### The volume per atom and band gap of crystals with the cubic perovskite structure

The table lists the volume per atom and band gap of 9 crystals with the cubic perovskite structure. All values were calculated with PBE in the unnamed code.

| crystal | volume per atom (Å³) | band gap (eV) |
|---|---|---|
| SnBiF3 | 20.4 | 0.00 |
| TlPbF3 | 22.9 | 1.86 |
| MnMoAs3 | 23.2 | 0.00 |
| ZnRhSe3 | 23.5 | 0.00 |
| GaTlSe3 | 26.6 | 0.00 |
| NaSrBr3 | 42.4 | 2.96 |
| KSrBr3 | 42.9 | 3.72 |
| RbSrBr3 | 43.2 | 3.88 |
| BaTlBr3 | 49.4 | 2.99 |

Crystals with a larger band gap mostly have a larger volume per atom as well. There are exceptions. TlPbF3 does not fit the pattern when set beside GaTlSe3. Its band gap is larger (1.86 eV against 0.00 eV). Its volume per atom is smaller (22.9 Å³ against 26.6 Å³). Consider NaSrBr3 2.96 eV, KSrBr3 3.72 eV, RbSrBr3 3.88 eV. Only one element changes, going down its group. The band gap grows each time.